Using SevenNet with SevenNet-0+D3(BJ), I obtained the Poisson's ratio, density, formation energy and volume per atom of 8 crystals of three elements, listed in the table below.

```
crystal           Poisson's ratio  density (g/cm³)  formation energy (eV/atom)  volume per atom (Å³)
Bi2TeSe2 (Cm)               0.365             7.74                      -0.367                30.202
AlInO3 (R3)                 0.315             5.94                      -2.311                10.618
ThCaBr6 (Pmma)              0.320             5.41                      -2.111                28.813
Si3SnO8 (P2)                0.270             5.22                      -2.397                 8.780
In2SeS (P-6m2)              0.328             5.10                      -0.548                27.710
Al2SnO4 (Ama2)              0.274             3.97                      -2.558                14.146
Mg2Br3Cl (P2/m)             0.263             3.47                      -1.827                25.810
MgCd2Cl6 (P-31m)            0.286             3.45                      -1.508                24.698
```

As a rule, though with some exceptions, I find a higher Poisson's ratio for crystals whose volume per atom is larger. For Mg2Br3Cl and AlInO3, the trend is reversed: Mg2Br3Cl has the larger volume per atom of the two (25.810 Å³ and 10.618 Å³), but the Poisson's ratio of Mg2Br3Cl (0.263) is lower than that of AlInO3 (0.315).